Listed below are 10 point defects in crystals that contain silicon with their distance to the site's neighbours and change in volume per atom. The values were calculated in SIESTA at the PW91 level.

```
crystal,crystal structure,defect,mean distance to neighbours (Å),change in volume (%)
Ti3NbSi4,Pmmm,"8.33% Hf, +1% biaxial strain in the (001) plane",2.84,0.7
BaNaLi4Si2,Pmm2,25% Ga,2.73,-2.7
HfSiO4,Cmmm,25% Cl,2.65,26.9
Si4Ge3Sn3,Imm2,25% Ga,2.62,1.5
SiGe2Sn,P6_3mc,"25% Nb, +0.8% biaxial strain in the (0001) plane",2.56,0.0
Mg2SiSnN4,I-4,"10% In, +3% biaxial strain in the (001) plane",2.26,1.9
SiGe,C2/m,"25% N, −1% biaxial strain in the (11-20) plane",2.15,-3.1
Zn2SiO4,I-42d,"In-doped, cell of 28 atoms",2.07,5.3
Si4PbC5,I-4,20% N,1.97,-0.7
SiC,P3m1,5% B,1.97,1.1
```

Sorting the crystals by change in volume per atom did not bring the distances to the site's neighbours into any clear order.